Here are 19 crystals that contain tin with their Young's modulus and longitudinal speed of sound. The values were calculated with PBEsol, using the unnamed code. Unlike the other columns, the mean atomic mass is simply worked out from the formula and is not a computed result.

```
crystal,structure,mean atomic mass (u),Young's modulus (GPa),longitudinal speed of sound (km/s)
Mg2SiSnN4,P2_1,31,198.5,7.6
MgSnO3,R32,38,204.7,6.9
Si9Ge2Sn,P31m,43,134.4,6.8
Si9GeSn2,Cm,47,125.5,6.5
WSnS4,Imma,72,59.9,3.5
Ni3Sn2Sb,P6/mmm,89,144.8,4.8
PtSnTe4,Imma,137,33.6,2.4
V5Sn,Cmmm,62,196.3,6.2
In2SnTe,I-42d,119,40.7,3.2
Ti3SnC,Pm-3m,55,118.6,6.0
Ge3Sn2C,P3m1,78,95.9,4.5
GeSn,P2_1,96,70.5,3.6
Ti2GeSnO8,Immm,35,271.1,8.1
RuSn2,I4/mcm,113,178.0,4.8
V12AlSn3,Fm-3,62,78.4,5.4
SiSnN2O,Cc,38,118.2,5.6
SnN3,R-3m,40,131.7,5.3
Si3SnO8,P2,28,382.7,9.5
Ni2CuSn,Pmmm,75,163.7,5.1
```

The Young's modulus and the longitudinal speed of sound mostly move together in this table, with a higher Young's modulus usually meaning a higher longitudinal speed of sound. The tendency does not hold for RuSn2 and Ti3SnC. Although RuSn2 has a higher Young's modulus (178.0 GPa against 118.6 GPa), its longitudinal speed of sound (4.8 km/s) is lower than that of Ti3SnC (6.0 km/s). If you separate out the 4 crystals that contain oxygen, their mean Young's modulus is 244.2 GPa, compared with 118.0 GPa for the rest.